# Crystals of space group R3m that contain arsenic: density of states near the Fermi level, volume per atom and formation energy

The density of states near the Fermi level, volume per atom and formation energy shown here were obtained from PBE calculations in VASP 6.6.1 for 13 crystals of space group R3m that contain arsenic. Unlike the other columns, the mean atomic mass did not come from the calculations, since it follows from the formula alone.

```
crystal	DOS within 0.2 eV of the Fermi level (states/eV per atom)	volume per atom (Å³)	mean atomic mass (u)	formation energy (eV/atom)
Al4SbAs2N	0.08	21.55	49	-0.252
Ga2Sb3AsP4	0.17	29.31	70	0.061
Ga4InSb4As	0.05	30.02	96	-0.153
HgSnBiAs	0.44	35.27	151	0.137
GaIn4As2N3	0.17	19.87	72	0.156
AlSbAsN	0.06	21.01	59	0.371
CoNiSi2As2	0.46	14.86	54	-0.161
MgRuAs2	0.92	23.77	69	0.063
MgPtAs2	0.59	24.57	92	-0.111
In4Sb2AsP	0.05	32.16	101	-0.139
AlIn4As2N3	0.18	19.49	68	0.030
Ga4As2PN	0.08	19.95	59	-0.177
Sn5As3	0.57	26.11	102	0.015
```

No clear relation between formation energy and density of states near the Fermi level could be seen in this table.